Below are 9 crystals that contain silicon. The columns give their densities of states near the Fermi level. These values come from PBE calculations in SIESTA. A separate relaxation with PBEsol gave the crystal structures. Mean atomic mass is taken from the formula. It is not part of the computed results.

```
crystal      structure  DOS within 0.2 eV of the Fermi level (states/eV per atom)  mean atomic mass (u)
Si7C                Cm                                                       0.10                  26.1
CoNiSi4         P4/mmm                                                       0.18                  38.3
TiVSi3Ge            C2                                                       0.34                  42.6
CoRuSi4         P4/mmm                                                       0.42                  45.4
Y2NiSiS6        P4/mmm                                                       0.37                  45.7
ZrTiSi2         Pmn2_1                                                       0.29                  48.8
ZrTaWSi6            P2                                                       0.30                  69.4
Pd2SiGe         Pmc2_1                                                       0.28                  78.4
Zr2Hf2Si3Ge         Pm                                                       0.26                  87.0
```

CoRuSi4 has the highest density of states near the Fermi level in the table, at 0.42 states/eV per atom. Si7C has the lowest, at 0.10 states/eV per atom. There is no clear trend of the density of states near the Fermi level with the mean atomic mass in this table.